Calculated substitution energy, maximum gap near the Fermi level and change in volume per atom of point defects in crystals that contain antimony

Listed below are 14 point defects in crystals that contain antimony, each with its substitution energy, maximum gap near the Fermi level and change in volume per atom as calculated with rVV10 in the unnamed code.

\begin{tabular}{lrrrrr}
\hline
crystal & crystal structure & defect & substitution energy (eV) & max. gap near the Fermi level (eV) & change in volume (\%) \\
\hline
Sb2S3 & Pnma & W-doped, cell of 40 atoms & 1.51 & 0.7 & -0.771 \\
InSbS & C2/m & Se-doped, cell of 36 atoms & 0.27 & 0.6 & 0.499 \\
Ge2Sb2Te5 & P-3m1 & Hf-doped, cell of 36 atoms & -1.11 & 0.6 & -0.147 \\
Al2SbP & P-4m2 & Ge-doped, cell of 32 atoms & 0.68 & 0.5 & -1.355 \\
Bi4Sb2Te9 & C2/m & Sc-doped, cell of 30 atoms & -2.54 & 0.5 & -0.662 \\
Bi3SbTe6 & R3m & Hf-doped, cell of 40 atoms & -0.80 & 0.4 & -0.368 \\
GeSb2Te4 & R3m & Zn-doped, cell of 28 atoms & -0.30 & 0.4 & 0.147 \\
Bi3SbTe5Se & Cm & Hg-doped, cell of 40 atoms & 0.70 & 0.3 & -0.243 \\
GeSb4Te6S & P-3m1 & Hg-doped, cell of 48 atoms & 0.60 & 0.3 & -0.750 \\
GeSb4Te7 & P-3m1 & Cd-doped, cell of 48 atoms & -0.14 & 0.3 & -0.908 \\
Sb2TeSe2 & R3m & P-doped, cell of 35 atoms & 1.32 & 0.2 & -1.123 \\
Sb2Te3 & R-3m & Li-doped, cell of 35 atoms & -0.64 & 0.2 & -1.486 \\
Ge2Sb4Te7Se & Cm & Cd-doped, cell of 28 atoms & -0.20 & 0.2 & -1.038 \\
GeSb2Te2Se2 & R3m & Cd-doped, cell of 28 atoms & -0.43 & 0.2 & -1.254 \\
\hline
\end{tabular}

Within this set, knowing the change in volume per atom gives no clear indication of the substitution energy. Averaged over the 11 crystals that contain tellurium, the substitution energy comes to −0.32 eV, while the others average 0.82 eV. Across the table, the substitution energy is highest for W-doped Sb2S3 (1.51 eV) and lowest for Sc-doped Bi4Sb2Te9 (−2.54 eV). Defect energies refer to neutral defects, with atoms exchanged with the pure elements.